Computed minimum direct gaps for a set of crystals of four elements

Using GPAW at the WC level, the minimum direct gaps were computed for 15 crystals of four elements, and the table below reports them. Structural relaxation was carried out earlier with PBEsol, and the relaxed structures served as input for these calculations. While the other values are calculated, the mean atomic mass is simply obtained from the chemical formula.

```
crystal	minimum direct gap (eV)	mean atomic mass (u)
InCuW2O8 (P2)	0.7	56
MgZn2Se2S (I-4m2)	1.8	58
K2TaNbO6 (P4/mmm)	2.0	45
HfSnPb2O6 (P4mm)	2.6	81
Al3InSbAs3 (Cm)	0.8	68
K2HBrO (P2_1/m)	3.7	35
GaB3SbN3 (R3m)	2.9	33
LiIn3P2Te2 (P-4m2)	0.7	84
SiGeN2O (P2_1)	3.8	29
CaZrAl2O6 (R32)	3.7	28
K2Al2Sb2O7 (P-3m1)	3.6	38
YGaIn2N4 (P3m1)	0.4	56
Si3Ge2SnN8 (C2)	2.4	33
Ba2InSbTe5 (Cmc2_1)	0.8	128
NaAsTeSe (R3m)	1.2	76
```

As a broad tendency, the crystals with a larger minimum direct gap are the ones with a lower mean atomic mass, though not in every case. One exception is HfSnPb2O6 compared with InCuW2O8. Although the minimum direct gap of HfSnPb2O6 is larger, at 2.6 eV against 0.7 eV, its mean atomic mass of 81 u is higher than the 56 u of InCuW2O8. Another case that does not follow the tendency involves Ba2InSbTe5 and YGaIn2N4. The minimum direct gap of Ba2InSbTe5 is larger (0.8 eV against 0.4 eV), but its mean atomic mass of 128 u is higher than that of YGaIn2N4, which is 56 u. If the crystals that contain indium are taken separately, their 5 values of minimum direct gap average 0.7 eV, whereas the others average 2.8 eV.